Palladium-doped crystals compared by maximum atomic spin moment and gap between filled and empty levels

Below are 9 palladium-doped crystals. For each, the table gives maximum atomic spin moment and gap between filled and empty levels, calculated with HSE06 in VASP 6.6.1. Each crystal structure was first relaxed with r2SCAN, then used in these calculations.

```
crystal    crystal structure                      defect  max. spin moment of an atom (μB)  gap between filled and empty levels (eV)
CaF2                fluorite  Pd-doped, cell of 24 atoms                               1.6                                      3.86
Ba6Ni5O15                R32  Pd-doped, cell of 26 atoms                               1.7                                      2.44
LaAlO3                  R-3c  Pd-doped, cell of 40 atoms                               0.6                                      1.64
SrNi4O8                 R-3m  Pd-doped, cell of 26 atoms                               0.9                                      1.62
ZnS                 wurtzite  Pd-doped, cell of 36 atoms                               1.0                                      1.20
ZnO                 wurtzite  Pd-doped, cell of 36 atoms                               1.3                                      1.02
LiNbO3                   R3c  Pd-doped, cell of 40 atoms                               0.2                                      0.54
Cu2ZnSnS4                I-4  Pd-doped, cell of 32 atoms                               0.0                                      0.00
In2O3                   R-3c  Pd-doped, cell of 30 atoms                               0.7                                      0.00
```

As a rule, a larger gap between filled and empty levels goes with a larger maximum atomic spin moment. Some crystals may not follow it. Pd-doped LaAlO3 goes against this. Its gap between filled and empty levels is larger than that of Pd-doped ZnO, 1.64 eV against 1.02 eV. Yet its maximum atomic spin moment is smaller: 0.6 μB against 1.3 μB.